We calculate the density of states near the Fermi level and Fermi velocity of 18 crystals that contain copper with PBEsol, running SIESTA, and collect the results in this table. Before these calculations, we relax all crystal structures with r2SCAN. The mean atomic mass does not come from the calculations. It follows directly from the formula.

| crystal | DOS within 0.2 eV of the Fermi level (states/eV per atom) | mean atomic mass (u) | mean Fermi velocity (×10⁵ m/s) |
|---|---|---|---|
| Ti3Cu (Cu3Au type) | 1.7 | 51.79 | 1.59 |
| ZrNbCu2 (Amm2) | 0.9 | 77.81 | 2.00 |
| V3Cu (Cu3Au type) | 1.6 | 54.09 | 2.36 |
| TiTaCuRu (P4mm) | 0.6 | 98.36 | 2.77 |
| Zr3Cu (Cu3Au type) | 1.3 | 84.30 | 2.83 |
| VCu3 (P4/mmm) | 0.7 | 60.40 | 3.67 |
| TiCu (P4/nmm) | 0.6 | 55.71 | 3.86 |
| NiCu2Ag (P4mm) | 0.5 | 73.41 | 4.93 |
| NiCu2Sn (P-6m2) | 0.6 | 76.12 | 5.53 |
| CuBiTe2 (R-3m) | 0.3 | 131.93 | 6.39 |
| Cu2PdSn (P-6m2) | 0.4 | 88.06 | 7.57 |
| AlCu (WC type) | 0.2 | 45.26 | 8.32 |
| Cu2AgPt (I4/mmm) | 0.3 | 107.51 | 8.86 |
| Cu2AgSn (P-6m2) | 0.4 | 88.42 | 9.60 |
| Al2Cu (antifluorite) | 0.3 | 39.17 | 11.45 |
| Cu2AgSn (Heusler) | 0.2 | 88.42 | 12.45 |
| Al3Cu (Cu3Au type) | 0.3 | 36.12 | 12.89 |
| ZnCu (CsCl type) | 0.2 | 64.46 | 13.62 |

A higher density of states near the Fermi level generally goes with a lower Fermi velocity in this table. Al3Cu breaks the pattern relative to AlCu. Its density of states near the Fermi level is higher (0.3 states/eV per atom against 0.2 states/eV per atom), while its Fermi velocity is higher (12.89 ×10⁵ m/s against 8.32 ×10⁵ m/s).